The table below lists ionisation energy, minimum direct gap and mean nearest-neighbour distance for 6 films that contain nitrogen, all calculated at the PBEsol level with the unnamed code.

```
crystal           crystal structure                    film  ionisation energy (eV)  minimum direct gap (eV)  mean nearest-neighbour distance (Å)
KCSN(010)                      Pbcm                  13.1 Å                     6.0                     4.14                                1.713
Al2B3AsN6(11-20)                  –  8 Å, As at the surface                     5.9                     2.55                                1.609
Mg2SbN3(110)                 Cmc2_1                  10.2 Å                     5.5                     1.15                                1.986
Ga2AsN(11-20)                   R3m                   3.6 Å                     5.5                     2.21                                1.991
ScInN2(010)                      Cm                   5.3 Å                     4.5                     1.13                                2.047
Ca2NCl(11-20)                  R-3m                   7.2 Å                     2.9                     1.32                                2.387
```

Among these crystals, Ca2NCl(11-20) has the largest mean nearest-neighbour distance (2.387 Å) and Al2B3AsN6(11-20) the smallest (1.609 Å). Looking across the table, mean nearest-neighbour distance tends to fall as ionisation energy rises, although the trend is not strict. The trend does not hold for KCSN(010) and Al2B3AsN6(11-20). Although KCSN(010) has the higher ionisation energy (6.0 eV against 5.9 eV), its mean nearest-neighbour distance is larger: 1.713 Å against 1.609 Å.